Mean nearest-neighbour distance, elastic constant C11 and elastic constant C12 of crystals of space group R3m that contain tellurium

The table below gives the mean nearest-neighbour distance, elastic constant C11 and elastic constant C12 of 10 crystals of space group R3m that contain tellurium. All values were obtained from Stillinger-Weber calculations carried out in LAMMPS.

| crystal | mean nearest-neighbour distance (Å) | C11 (GPa) | C12 (GPa) |
|---|---|---|---|
| Zn2TeS | 2.440 | 175.25 | 85.7 |
| Zn5Te3S2 | 2.474 | 160.59 | 78.6 |
| Zn5Te4Se | 2.581 | 96.21 | 46.4 |
| Hg2TeS | 2.603 | 70.65 | 39.5 |
| Cd2TeS | 2.613 | 81.96 | 30.5 |
| ZnTe | 2.641 | 79.43 | 38.4 |
| ZnHg4Te4Se | 2.698 | 72.24 | 36.5 |
| CdHg6Te4Se3 | 2.704 | 70.49 | 35.2 |
| Cd4HgTe4Se | 2.743 | 73.79 | 31.2 |
| Cd3Hg2Te5 | 2.801 | 68.16 | 30.9 |

Broadly speaking, the elastic constant C11 and the mean nearest-neighbour distance move in opposite directions: where the former is higher, the latter is usually smaller. ZnTe and Hg2TeS depart from this pattern: with 79.43 GPa against 70.65 GPa, ZnTe has the higher elastic constant C11, yet its mean nearest-neighbour distance of 2.641 Å is larger than the 2.603 Å found for Hg2TeS. The mean nearest-neighbour distance does not follow a single direction in the series Zn2TeS 2.440 Å, Cd2TeS 2.613 Å, Hg2TeS 2.603 Å, although all other elements are kept the same. Cd3Hg2Te5 shows the largest mean nearest-neighbour distance (2.801 Å) and Zn2TeS the smallest (2.440 Å).